Results: ionisation energy, minimum direct gap and electron affinity of films that contain sulfur

Calculated values of ionisation energy, minimum direct gap and electron affinity are given for 16 films that contain sulfur. All calculations were carried out in GPAW 26.7.0 at the HSE06@PBE level. These calculations start from structures relaxed with a different method, PBE.

| crystal | crystal structure | film | ionisation energy (eV) | minimum direct gap (eV) | electron affinity (eV) |
|---|---|---|---|---|---|
| Pb2TeS(110) | P4/mmm | 9.5 Å | 4.6 | 0.610 | 4.0 |
| SnPbSeS(11-20) | R3m | 10.7 Å | 4.8 | 1.138 | 3.8 |
| Pb3TeSeS(010) | Imm2 | 12.6 Å | 4.9 | 1.555 | 3.3 |
| Ge5Te4S(010) | Cm | 8.3 Å | 5.1 | 1.338 | 3.8 |
| Ge3TeSeS(010) | Cm | 10.0 Å | 5.2 | 1.103 | 4.1 |
| GeSnTeS(11-20) | R3m | 4.2 Å | 5.2 | 1.938 | 3.6 |
| CdPbTeS(11-20) | R3m | 4.3 Å | 5.7 | 2.972 | 2.9 |
| BaAg2SnS4(001) | I222 | 8.3 Å | 6.0 | 2.301 | 3.7 |
| CsCSN(100) | – | 8 Å, S at the surface | 6.2 | 5.023 | 1.2 |
| MgHgS2(11-20) | R3m | 6.2 Å | 6.5 | 2.717 | 3.9 |
| CdS(10-10) | wurtzite | 14.6 Å | 6.6 | 2.198 | 4.4 |
| ZnCdHgS3(010) | Cm | 4.1 Å | 6.6 | 2.859 | 3.8 |
| LiNbS3(11-20) | R3c | 6.3 Å | 6.7 | 2.268 | 4.5 |
| Zn4SeS3(010) | Cm | 9.8 Å | 6.7 | 3.220 | 3.5 |
| Zn2SeS(11-20) | P3m1 | 3.9 Å | 6.9 | 3.938 | 3.0 |
| ZnS(11-20) | P6_3mc | 7.7 Å | 7.0 | 3.691 | 3.3 |

When the crystals are compared in pairs, the one with the larger minimum direct gap usually also has the higher ionisation energy. Compare CdPbTeS(11-20) and CdS(10-10): the minimum direct gap is larger for CdPbTeS(11-20) (2.972 eV against 2.198 eV), whereas the ionisation energy of CdPbTeS(11-20) is lower (5.7 eV against 6.6 eV). This does not follow the tendency. Similarly, the results for CsCSN(100) and LiNbS3(11-20) do not fit the tendency. With 5.023 eV and 2.268 eV, respectively, the minimum direct gap is larger for CsCSN(100), but the ionisation energy of CsCSN(100), 6.2 eV, is lower than that of LiNbS3(11-20), 6.7 eV.